The following data cover 6 crystals of space group P-42m. For each crystal they give the elastic constant C12, lattice parameter c and formation energy, calculated with SevenNet-l3i5+D3(BJ) in SevenNet.

| crystal | C12 (GPa) | c (Å) | formation energy (eV/atom) |
|---|---|---|---|
| Y2ScAlN4 | 111 | 4.871 | −1.477 |
| Sc2GaInN4 | 130 | 4.742 | −0.989 |
| ScAlB2N4 | 184 | 4.280 | −0.933 |
| Al2GaInN4 | 138 | 4.560 | −0.873 |
| Y2GaInN4 | 118 | 4.874 | −0.836 |
| GaInB2N4 | 150 | 4.481 | −0.304 |

The elastic constant C12 ranges from 111 GPa for Y2ScAlN4 to 184 GPa for ScAlB2N4. Crystals with a larger lattice parameter c tend to have a lower elastic constant C12. One exception concerns Y2GaInN4 and Y2ScAlN4. Of the two, Y2GaInN4 has the larger lattice parameter c, at 4.874 Å compared with 4.871 Å. Its elastic constant C12 of 118 GPa is nevertheless higher than the 111 GPa found for Y2ScAlN4.